What follows is a table of 8 point defects in crystals that contain vanadium together with their change in volume per atom, substitution energy and density of states near the Fermi level, each value calculated with r2SCAN in the unnamed plane-wave code.

| crystal | crystal structure | defect | change in volume (%) | substitution energy (eV) | DOS within 0.4 eV of the Fermi level (states/eV per atom) |
|---|---|---|---|---|---|
| Ta2VC3 | Immm | Pb-doped, cell of 30 atoms | 2.74 | 8.2 | 0.368 |
| VB2 | P6/mmm | Al-doped, cell of 24 atoms | 5.64 | 4.5 | 0.384 |
| V2O3 | R-3c | N-doped, cell of 40 atoms | −0.36 | 2.8 | 0.461 |
| V3Co | Pm-3n | Cu-doped, cell of 32 atoms | 0.51 | 0.9 | 1.028 |
| V3Pt | Pm-3n | Nb-doped, cell of 32 atoms | 1.18 | 0.3 | 1.152 |
| V3Pd | Pm-3n | Nb-doped, cell of 32 atoms | 1.19 | 0.2 | 1.263 |
| VRu | CsCl type | W-doped, cell of 32 atoms | 1.02 | 1.1 | 1.293 |
| ZrV2 | cubic Laves | Co-doped, cell of 24 atoms | −0.85 | −1.5 | 1.448 |

For most pairs of crystals in the table, the one whose density of states near the Fermi level is higher has the lower substitution energy. The tendency does not hold for W-doped VRu and Nb-doped V3Pt. Here the crystal with the higher density of states near the Fermi level is W-doped VRu (1.293 states/eV per atom against 1.152 states/eV per atom), but the substitution energy of W-doped VRu (1.1 eV) is higher than that of Nb-doped V3Pt (0.3 eV). Among all entries, Pb-doped Ta2VC3 shows the highest substitution energy and Co-doped ZrV2 the lowest substitution energy, with values of 8.2 eV and −1.5 eV respectively.